This table records the lattice parameter b, formation energy, band gap and lattice parameter a calculated for 8 crystals of space group Cm that contain phosphorus. GPAW was used with revPBE throughout.

| crystal | b (Å) | formation energy (eV/atom) | band gap (eV) | a (Å) |
|---|---|---|---|---|
| Al8As7P | 4.0579 | -0.5105 | 1.56 | 13.4538 |
| Ga8As7P | 4.0866 | -0.3666 | 0.21 | 13.5460 |
| Al5Ga3As7P | 4.0702 | -0.4529 | 1.17 | 13.4853 |
| GaIn2AsP2 | 4.1882 | -0.2922 | 0.20 | 18.2710 |
| Al6Ga2As7P | 4.0666 | -0.4703 | 1.39 | 13.4748 |
| Al2Ga6As7P | 4.0798 | -0.3982 | 0.55 | 13.5234 |
| AlGaIn4As2P4 | 4.1811 | -0.3253 | 0.45 | 18.2416 |
| AlIn2AsP2 | 4.1755 | -0.3530 | 0.72 | 18.2167 |

The order of the crystals by formation energy matched their order by lattice parameter a without exception. Of the crystals in the table, GaIn2AsP2 had the highest formation energy, at -0.2922 eV/atom, and Al8As7P the lowest, at -0.5105 eV/atom. Averaged over the 3 crystals that contain indium, the formation energy was -0.3235 eV/atom. For the rest it was -0.4397 eV/atom.